**Crystals of space group Cm: calculated transverse speed of sound, density and volume per atom**

Here we look at 19 crystals of space group Cm. Their transverse speed of sound, density and volume per atom, as listed below, are results of calculations with SevenNet-0, performed in SevenNet 0.13.0.

```
crystal	transverse speed of sound (km/s)	density (g/cm³)	volume per atom (Å³)
Au2HgSiTe3S	0.703	7.378	29.19
Sn4Te3SeS4	1.401	5.191	28.39
MgCd4HgSe3S3	1.692	5.032	27.71
AlGaIn2Se6	1.655	5.248	25.32
ZnCd2HgS4	1.819	5.162	24.89
Al4GaB3Sb8	1.872	4.955	24.80
Hf2Sn2SeS7	1.835	5.144	24.15
Al4In4P7N	2.741	3.757	22.04
Zn3CdO4	2.359	5.737	13.48
K3TaNb2O9	2.277	5.160	13.47
TiSiN2O	4.431	2.970	13.42
YScIn2N4	3.377	6.633	13.13
AlGaInN3	3.830	5.533	12.68
MgCo3O4	2.354	4.476	12.29
MgCu3O4	1.857	4.895	11.83
MgZnGe2O6	2.885	4.805	11.44
Co4Cu	2.339	8.920	11.14
Al3InO6	3.887	4.455	10.88
Hf2Ti3NbN6	3.393	8.827	10.62
```

When we compare transverse speed of sound and volume per atom, we find that they tend to move in opposite directions: a higher transverse speed of sound mostly goes with a smaller volume per atom. Not every crystal fits this picture. For Al4In4P7N the transverse speed of sound is 2.741 km/s, which is higher than the 1.857 km/s of MgCu3O4, but for MgCu3O4 the volume per atom is 11.83 Å³, and that of Al4In4P7N, 22.04 Å³, is larger.

The transverse speed of sound ranges from 0.703 km/s for Au2HgSiTe3S to 4.431 km/s for TiSiN2O. Although Al4GaB3Sb8 and MgCu3O4 have almost equal transverse speed of sound, 1.872 km/s and 1.857 km/s, their values of volume per atom are clearly different, 24.80 Å³ and 11.83 Å³.